## Change in volume per atom and distance to the site's neighbours for a set of point defects in crystals that contain zinc

The data set covers 8 point defects in crystals that contain zinc. For each of them it gives the change in volume per atom and distance to the site's neighbours, calculated with r2SCAN+D3(BJ) using the unnamed code.

```
crystal     crystal structure                      defect  change in volume (%)  mean distance to neighbours (Å)
ZnSnP2                  P-4m2  Te-doped, cell of 32 atoms                 3.070                             2.75
Zn3N2                    Ia-3  Ga-doped, cell of 40 atoms                 0.752                             1.99
ZnS                    P6_3mc                    6.25% In                 2.865                             2.57
ZnCdSi2As4                I-4  Au-doped, cell of 64 atoms                 0.290                             2.52
ZnCu2SiS4              Pmn2_1  Cd-doped, cell of 32 atoms                 1.648                             2.51
MgZnCdO3                 P3m1   N-doped, cell of 36 atoms                 0.211                             2.11
Zn2TeSe                    P2   P-doped, cell of 24 atoms                −1.251                             2.33
ZnHg3Se2S2               Pmm2  Br-doped, cell of 32 atoms                 1.855                             2.90
```

Sorting by change in volume per atom brings out a trend: the distance to the site's neighbours is mostly larger where the change in volume per atom is larger, even if not in every case. One exception is Ga-doped Zn3N2: its change in volume per atom is larger than that of P-doped Zn2TeSe (0.752 % against −1.251 %), yet its distance to the site's neighbours is smaller, at 1.99 Å against 2.33 Å. A mean change in volume per atom of 2.123 % is found for the 3 crystals that contain sulfur, and one of 0.614 % for all others.